Maximum zone-centre phonon frequency without LO shift, density, Fermi velocity and minimum optical phonon frequency, crystals of the Cu3Au type

The table lists maximum zone-centre phonon frequency without LO shift, density, Fermi velocity and minimum optical phonon frequency for 7 crystals of the Cu3Au type. All values are calculated with BEEF-vdW in VASP 6.6.1.

| crystal | max. phonon at Γ, no LO shift (cm⁻¹) | density (g/cm³) | mean Fermi velocity (×10⁵ m/s) | min. optical phonon at Γ (cm⁻¹) |
|---|---|---|---|---|
| Au3Pt | 141.3 | 18.25 | 6.766 | 83.7 |
| Pd3Pt | 201.7 | 13.57 | 2.425 | 125.2 |
| TiAl3 | 352.8 | 3.41 | 5.060 | 260.1 |
| TiNi3 | 266.5 | 7.82 | 1.613 | 194.7 |
| TiIr3 | 202.2 | 17.71 | 4.530 | 125.4 |
| Ti3Sn | 237.6 | 6.02 | 1.941 | 157.9 |
| TiCu3 | 220.9 | 7.16 | 2.436 | 125.0 |

Crystals with a higher density mostly have a lower maximum zone-centre phonon frequency without LO shift. An exception is TiNi3: its density is higher than that of Ti3Sn (7.82 g/cm³ against 6.02 g/cm³), yet its maximum zone-centre phonon frequency without LO shift is higher (266.5 cm⁻¹ against 237.6 cm⁻¹). Density ranges from 3.41 g/cm³ for TiAl3 to 18.25 g/cm³ for Au3Pt.